The table below lists band gap and effective electron mass for 9 crystals that contain rubidium, calculated with LDA in CP2K. The crystal structures had been relaxed with PBE before these calculations. The mean atomic masses were worked out from the formulas alone. Some of these crystals exist only on paper, and calculations of this kind cannot show whether all of them can be made.

| crystal | structure | band gap (eV) | electron mass (mₑ) | mean atomic mass (u) |
|---|---|---|---|---|
| RbCaIBr2 | Pmma | 3.2 | 0.3 | 82.45 |
| RbK3F4 | Cmmm | 5.5 | 0.5 | 34.84 |
| RbInSiO4 | P6_3 | 2.6 | 0.5 | 41.77 |
| RbNa3F4 | Cmmm | 5.1 | 0.9 | 28.80 |
| RbScSiO4 | P6_3 | 4.0 | 0.5 | 31.79 |
| Rb3NaH4 | Pmmm | 1.7 | 0.4 | 35.43 |
| RbGaSiO4 | P6_3 | 3.6 | 0.4 | 35.32 |
| RbKMnF4 | I4mm | 1.3 | 0.5 | 36.50 |
| RbAlSiO4 | P6_3 | 4.2 | 0.5 | 29.22 |

Broadly, a higher mean atomic mass comes with a smaller band gap in this table, although the pattern is not strict. The tendency does not hold for RbCaIBr2 and Rb3NaH4. Although RbCaIBr2 has the higher mean atomic mass, 82.45 u compared with 35.43 u, its band gap of 3.2 eV is larger than the 1.7 eV of Rb3NaH4. Rb3NaH4 and RbGaSiO4 have nearly the same mean atomic mass (35.43 u and 35.32 u), but their band gaps differ clearly, 1.7 eV against 3.6 eV. Of all entries, RbK3F4 shows the largest band gap (5.5 eV) and RbKMnF4 the smallest (1.3 eV).